## Computed density and volume per atom for crystals of space group Cmcm

Listed below are 14 crystals of space group Cmcm together with their density and volume per atom, as calculated with MACE-MPA-0+D3(BJ) using MACE. The mean atomic mass in the table is not a calculated result but follows directly from the chemical formula.

| crystal | density (g/cm³) | volume per atom (Å³) | mean atomic mass (u) |
|---|---|---|---|
| Hf3N2O3 | 9.096 | 13.95 | 76 |
| MgHfO3 | 7.085 | 11.76 | 50 |
| CaIrS2O | 6.483 | 16.01 | 62 |
| CuBiSeCl2 | 6.165 | 22.76 | 84 |
| MgSn2O5 | 5.393 | 13.15 | 43 |
| CaAgPO4 | 4.431 | 13.00 | 35 |
| GaAgBr4 | 4.088 | 33.66 | 83 |
| AgCNO | 4.007 | 15.53 | 37 |
| TiS5 | 2.810 | 20.50 | 35 |
| CsLi2Cl3 | 2.661 | 26.33 | 42 |
| NaBF4 | 2.505 | 12.13 | 18 |
| NaH2ClO | 1.804 | 14.08 | 15 |
| LiH2ClO | 1.761 | 11.39 | 12 |
| KH2ClO | 1.692 | 18.17 | 19 |

Among these crystals, Hf3N2O3 has the highest density, at 9.096 g/cm³, and KH2ClO the lowest, at 1.692 g/cm³. The mean atomic mass and the density tend to rise together: where the mean atomic mass is higher, the density is mostly higher too.

The comparison of GaAgBr4 with MgHfO3 departs from the trend: the mean atomic mass is 83 u for GaAgBr4 and 50 u for MgHfO3, but the density is 4.088 g/cm³ and 7.085 g/cm³, so GaAgBr4 has the lower value. Although its atoms are heavier, GaAgBr4 is the less dense of the two, because they take up more room: 33.66 Å³ per atom against 11.76 Å³ for MgHfO3. The 3 crystals that contain hydrogen have a mean density of 1.752 g/cm³, while the others average 4.975 g/cm³. When one element is exchanged for the next member further down its group, as in LiH2ClO 1.761 g/cm³, NaH2ClO 1.804 g/cm³, KH2ClO 1.692 g/cm³, the density changes direction along the way.